The table below collects the band gap, electron affinity, surface energy and mean nearest-neighbour distance of 9 films with (11-20) faces, all of which were calculated at the r2SCAN level with the unnamed plane-wave code.

```
crystal,crystal structure,film,band gap (eV),electron affinity (eV),surface energy (J/m²),mean nearest-neighbour distance (Å)
NaBiS2(11-20),R-3m,12.2 Å,2.026,2.9,0.5,2.6553
ScTlS2(11-20),P6_3/mmc,5.6 Å,1.606,3.1,0.7,2.6038
InCdSbS(11-20),R3m,8.8 Å,1.521,3.8,0.3,2.5887
Al2GaIn2As5(11-20),R3m,8.3 Å,1.482,3.9,0.6,2.4892
GaInAs2(11-20),R3m,10.4 Å,1.103,4.0,0.6,2.4883
GaSb(11-20),wurtzite,12.8 Å,0.935,3.9,0.5,2.6350
In3AsP2(11-20),P3m1,6.4 Å,0.867,4.5,0.7,2.5523
ZnSnSbAs(11-20),R3m,8.5 Å,0.468,4.4,0.5,2.5539
InCuO2(11-20),R-3m,8.4 Å,0.457,4.0,1.1,1.8972
```

The data suggest that the band gap is generally smaller in crystals whose electron affinity is larger. One pair that goes against it is In3AsP2(11-20) and InCuO2(11-20). Although In3AsP2(11-20) has the larger electron affinity, 4.5 eV compared with 4.0 eV, its band gap of 0.867 eV is larger than the 0.457 eV of InCuO2(11-20). Averaged over the 3 crystals that contain sulfur, the band gap is 1.718 eV, while the other crystals average 0.885 eV. Of the crystals in the table, NaBiS2(11-20) has the largest band gap, at 2.026 eV, while InCuO2(11-20) has the smallest, at 0.457 eV.